Density of states near the Fermi level, maximum atomic spin moment and Fermi velocity of crystals that contain antimony, a worked exercise

The density of states near the Fermi level, maximum atomic spin moment and Fermi velocity of 10 crystals that contain antimony appear in the table that follows. They come from calculations with PBEsol, carried out in FLEUR. It should be borne in mind that the atomic positions and cell shapes come from a prior relaxation with PBE. The mean atomic mass is simply worked out from the formula, and so stands apart from the calculated values.

```
crystal	structure	DOS within 0.2 eV of the Fermi level (states/eV per atom)	max. spin moment of an atom (μB)	mean atomic mass (u)	mean Fermi velocity (×10⁵ m/s)
MnAuSb	half-Heusler	0.47	4.1	124.56	4.54
MnPtSb	half-Heusler	0.31	3.8	123.93	6.86
MnNiSb	half-Heusler	0.25	3.7	78.46	7.83
Mn2BiSb	P-6m2	0.54	3.5	110.15	5.06
Mn2PbSb	P-6m2	0.54	3.4	109.71	4.86
TiMnSb2	P-3m1	0.76	3.3	86.58	3.33
NbMnSb2	P-3m1	0.63	3.3	97.84	2.89
VMnSb2	P-3m1	0.92	3.0	87.35	2.29
CrWSb2	P-6m2	0.67	2.8	119.84	2.82
VWSb2	P-6m2	0.89	0.0	119.58	2.52
```

As a general tendency, where the maximum atomic spin moment is larger, the density of states near the Fermi level is lower. This does not hold for every pair. Although the maximum atomic spin moment of MnAuSb (4.1 μB) is larger than that of MnNiSb (3.7 μB), the density of states near the Fermi level of MnAuSb is higher: 0.47 states/eV per atom against 0.25 states/eV per atom. Looking down the maximum atomic spin moment column, the values run from 0.0 μB for VWSb2 up to 4.1 μB for MnAuSb.